## Crystals with the half-Heusler structure, computed bulk modulus, elastic constant C44 and shear modulus

This table holds bulk modulus, elastic constant C44 and shear modulus for 11 crystals with the half-Heusler structure, all calculated in VASP at the PBE level.

| crystal | bulk modulus (GPa) | C44 (GPa) | shear modulus (GPa) |
|---|---|---|---|
| ZrPtGe | 145 | 73 | 59.8 |
| LiAgSe | 46 | 19 | 16.9 |
| HfPtGe | 150 | 78 | 61.0 |
| VRuSi | 184 | 45 | 36.3 |
| TiFeTe | 145 | 63 | 74.0 |
| TiPtGe | 152 | 79 | 59.2 |
| GaInPt | 95 | 22 | 21.4 |
| ScPtSb | 113 | 62 | 53.9 |
| LiMgAl | 32 | 4 | 5.5 |
| LuPtBi | 93 | 41 | 40.6 |
| YPdBi | 78 | 39 | 36.9 |

Crystals with a higher elastic constant C44 mostly have a higher bulk modulus as well. An exception: ZrPtGe has a higher elastic constant C44 than VRuSi (73 GPa, 45 GPa), while its bulk modulus of 145 GPa is lower than the 184 GPa of VRuSi. Averaged over the 3 crystals that contain germanium, bulk modulus is 149 GPa. Over the remaining crystals it is 98 GPa. No monotonic trend in bulk modulus down the group: TiPtGe 152 GPa, ZrPtGe 145 GPa, HfPtGe 150 GPa. At the top of the bulk modulus range is VRuSi with 184 GPa. At the bottom is LiMgAl with 32 GPa.